SevenNet calculations with SevenNet-0 provided the maximum zone-centre phonon frequency without LO shift and elastic constant C12 of the 10 crystals of space group P-3m1 in the table.

| crystal | max. phonon at Γ, no LO shift (cm⁻¹) | C12 (GPa) |
|---|---|---|
| Mn3Co2Ni | 212 | 104.7 |
| Co2IrSi6 | 389 | 181.6 |
| HfTiN2 | 639 | 205.0 |
| Ca2PbF6 | 359 | 51.7 |
| Ti4Ga2CN | 560 | 110.0 |
| Ca2PbCl6 | 221 | 27.5 |
| Ca2PbBr6 | 170 | 23.2 |
| Ba2TiNbS6 | 353 | 30.8 |
| Ni2PtSi6 | 362 | 146.6 |
| Nb4BTe2C | 450 | 123.9 |

The elastic constant C12 is highest for HfTiN2, at 205.0 GPa, and lowest for Ca2PbBr6, at 23.2 GPa. Where the elastic constant C12 is higher, the maximum zone-centre phonon frequency without LO shift is mostly higher too. Mn3Co2Ni departs from this tendency: its elastic constant C12 is higher than that of Ba2TiNbS6 (104.7 GPa against 30.8 GPa), yet its maximum zone-centre phonon frequency without LO shift is lower (212 cm⁻¹ against 353 cm⁻¹).